Computed density of states near the Fermi level, work function and mean nearest-neighbour distance for films that contain titanium

You'll find 8 films that contain titanium listed below together with their density of states near the Fermi level, work function and mean nearest-neighbour distance, each calculated with LDA using SIESTA 5.4.2.

| crystal | crystal structure | film | DOS within 0.2 eV of the Fermi level (states/eV per atom) | work function (eV) | mean nearest-neighbour distance (Å) |
|---|---|---|---|---|---|
| TiNbMo2(010) | Imm2 | 6.6 Å | 1.3 | 4.353 | 2.63 |
| Ti2Al3Ir3(111) | – | 9 Å, Ir at the surface | 0.7 | 4.423 | 2.55 |
| TiAlRh2(110) | – | 8 Å, Ti at the surface | 0.8 | 4.511 | 2.54 |
| TiCu(001) | P4/nmm | 17.5 Å | 0.9 | 3.555 | 2.52 |
| Ti2NiRu(110) | – | 9 Å, Ni at the surface | 0.7 | 3.794 | 2.49 |
| ZrTiSi2(100) | Pmn2_1 | 9.2 Å | 0.5 | 3.692 | 2.48 |
| Ti2Al5Ni7(110) | – | 14 Å, Ti at the surface | 0.5 | 3.986 | 2.44 |
| HfTiNi2Si4(100) | – | 8 Å, Hf at the surface | 0.4 | 4.146 | 2.38 |

The density of states near the Fermi level is highest for TiNbMo2(010), at 1.3 states/eV per atom, and lowest for HfTiNi2Si4(100), at 0.4 states/eV per atom. If you compare two crystals, the one with the larger mean nearest-neighbour distance usually has the higher density of states near the Fermi level as well. Take Ti2Al3Ir3(111) and TiCu(001), which do not fit: the mean nearest-neighbour distance of Ti2Al3Ir3(111) is larger (2.55 Å, against 2.52 Å for TiCu(001)), whilst its density of states near the Fermi level is lower (0.7 states/eV per atom, against 0.9 states/eV per atom). Split the table into the 3 crystals that contain nickel and the rest, and the mean density of states near the Fermi level is 0.5 states/eV per atom in the first group and 0.8 states/eV per atom in the second.